This table holds calculated minimum direct gap and lattice parameter a for 10 crystals of space group P312. The calculations used r2SCAN as implemented in GPAW 26.7.0. Mean atomic mass: from the formula, not computed.

```
crystal    minimum direct gap (eV)  a (Å)  mean atomic mass (u)
CdSnPbCl6                      2.2   7.02                 72.34
ZnSnPbCl6                      2.0   6.84                 67.11
SrGeTeS6                       0.7   6.27                 53.36
HfGeO4                         5.0   6.01                 52.52
HfCdMoO6                       2.7   5.29                 53.65
CdMoSnO6                       2.5   5.27                 47.01
CaTiMoO6                       3.2   5.12                 31.10
SrGeTeO6                       4.3   5.06                 42.65
SiGeO4                         5.0   5.06                 27.45
CdMoSiO6                       2.5   4.93                 36.94
```

CdMoSiO6 sits at the bottom in lattice parameter a with 4.93 Å. CdSnPbCl6 sits at the top with 7.02 Å. A larger lattice parameter a mostly goes with a higher mean atomic mass in this table. CaTiMoO6 has a larger lattice parameter a than SrGeTeO6 (5.12 Å against 5.06 Å). Its mean atomic mass is nevertheless lower: 31.10 u against 42.65 u. The mean lattice parameter a is 5.25 Å among the 7 crystals that contain oxygen and 6.71 Å among the others.